# Computed mean nearest-neighbour distance and formation energy of selected crystals that contain silicon

Using UPET at the PET-OMAD-S level, we calculated the mean nearest-neighbour distance and formation energy of 7 crystals that contain silicon. The values are listed below. Note the mean atomic mass column: it comes straight from the formula rather than from the calculations.

| crystal | structure | mean atomic mass (u) | mean nearest-neighbour distance (Å) | formation energy (eV/atom) |
|---|---|---|---|---|
| SiSn2C | Cm | 69.4 | 2.144 | 0.5530 |
| Si3Sn | Pmma | 50.7 | 2.421 | 0.0879 |
| TiSi5C6 | P3m1 | 21.7 | 1.896 | -0.1998 |
| Pd4SiGe3 | I4mm | 84.0 | 2.524 | -0.4855 |
| La2CdSi | Amm2 | 104.6 | 2.958 | -0.4936 |
| HfVSi4 | Amm2 | 57.0 | 2.502 | -0.5219 |
| ZrTi2TaSi4 | Pmmm | 60.0 | 2.612 | -0.5242 |

As the mean nearest-neighbour distance becomes larger, the formation energy mostly becomes lower, with some exceptions. SiSn2C and TiSi5C6 go against this tendency. The mean nearest-neighbour distance is larger for SiSn2C (2.144 Å) than for TiSi5C6 (1.896 Å), whereas the formation energy of SiSn2C, 0.5530 eV/atom, is higher than that of TiSi5C6, -0.1998 eV/atom. The highest formation energy here is that of SiSn2C, 0.5530 eV/atom, and the lowest is found for ZrTi2TaSi4, -0.5242 eV/atom.